This table covers 10 crystals that contain bromine. It gives their minimum direct gaps, calculated with optB88-vdW. The program was VASP. Structures: relaxed first with PBE+D3(BJ), a separate method. The mass column needs no calculation. The formula fixes it.

```
crystal            minimum direct gap (eV)  mean atomic mass (u)
MgB2Br8 (P-3m1)                       2.16                 62.29
NbBr2Cl2 (Cm)                         0.91                 64.72
YTaBr7Cl (P1)                         1.50                 86.46
ZrHfBr8 (P2)                          2.77                 90.89
AlCuI3Br (Cm)                         0.90                 91.86
ScCuI3Br (Cm)                         0.46                 94.85
InCuI3Br (Cm)                         0.38                106.50
CdHgI2Br2 (P-4m2)                     1.12                121.10
AuBr (I4_1/amd)                       1.75                138.44
AuBr (P4_2/ncm)                       1.39                138.44
```

In this table the minimum direct gap and the mean atomic mass show no clear relation. Split the table. The 3 crystals that contain copper average 0.58 eV in minimum direct gap. The others average 1.66 eV.